## Ionisation energy and minimum direct gap of films with (110) faces

Below are the ionisation energy and minimum direct gap of 11 films with (110) faces, all calculated in SIESTA 5.4.2 at the PBE level.

| crystal | crystal structure | film | ionisation energy (eV) | minimum direct gap (eV) |
|---|---|---|---|---|
| LiH(110) | rock salt | 5.6 Å | 4.3 | 3.4 |
| HfTiO4(110) | I4_1/amd | 7.2 Å | 7.3 | 3.0 |
| BeSiN2(110) | I-42d | 10.1 Å | 6.1 | 2.5 |
| Na2S(110) | antifluorite | 11.6 Å | 4.2 | 2.3 |
| AlCuTe2(110) | I-42d | 4.3 Å | 5.3 | 1.9 |
| Ge(110) | Ia-3 | 5.0 Å, H-capped | 4.9 | 1.5 |
| SnPb2S3(110) | I4/mmm | 6.0 Å | 4.3 | 1.5 |
| Cs2PbCl6(110) | Fm-3m | 11.5 Å | 7.0 | 1.3 |
| GaP(110) | zinc blende | 5.8 Å | 5.3 | 0.9 |
| NaAgSe(110) | – | 10 Å, Ag at the surface | 5.5 | 0.7 |
| YScInN3(110) | – | 10 Å, Y at the surface | 3.5 | 0.7 |

Of all entries, HfTiO4(110) has the highest ionisation energy, at 7.3 eV, while YScInN3(110) has the lowest, at 3.5 eV. In this table, ionisation energy and minimum direct gap show no clear relation.